Listed below are the maximum atomic spin moment and density of states near the Fermi level of 9 point defects in crystals that contain manganese. All values were obtained from calculations with PBEsol in VASP. The geometries were taken from an earlier relaxation with PBE.

```
crystal    crystal structure                               defect  max. spin moment of an atom (μB)  DOS within 0.4 eV of the Fermi level (states/eV per atom)
Mn2P                   P-62m                             11.1% Se                              2.75                                                        0.9
MnNi3             Cu3Au type           Fe-doped, cell of 32 atoms                              3.27                                                        1.0
MnIr                  P4/mmm           Co-doped, cell of 32 atoms                              2.38                                                        1.1
MnPt3             Cu3Au type         Pt vacancy, cell of 31 atoms                              3.78                                                        0.9
VMnB4                   Pmmm         Mn vacancy, cell of 23 atoms                              2.02                                                        0.4
MnGaCo2              Heusler  Mn-on-Ga antisite, cell of 32 atoms                              2.89                                                        0.7
Mn3Co3Sn2               Amm2                             8.33% Ti                              2.63                                                        1.1
Mn2HN                   R-3m          N vacancy, cell of 27 atoms                              1.99                                                        0.7
MnNiTeSe                P3m1                                25% P                              3.45                                                        0.7
```

The maximum atomic spin moment ranges from 1.99 μB for the N vacancy in Mn2HN to 3.78 μB for the Pt vacancy in MnPt3. The maximum atomic spin moment and the density of states near the Fermi level do not appear to be related in any clear way here. Although the maximum atomic spin moment of the Mn vacancy in VMnB4 (2.02 μB) is close to that of the N vacancy in Mn2HN (1.99 μB), their density of states near the Fermi level differs clearly: 0.4 states/eV per atom against 0.7 states/eV per atom.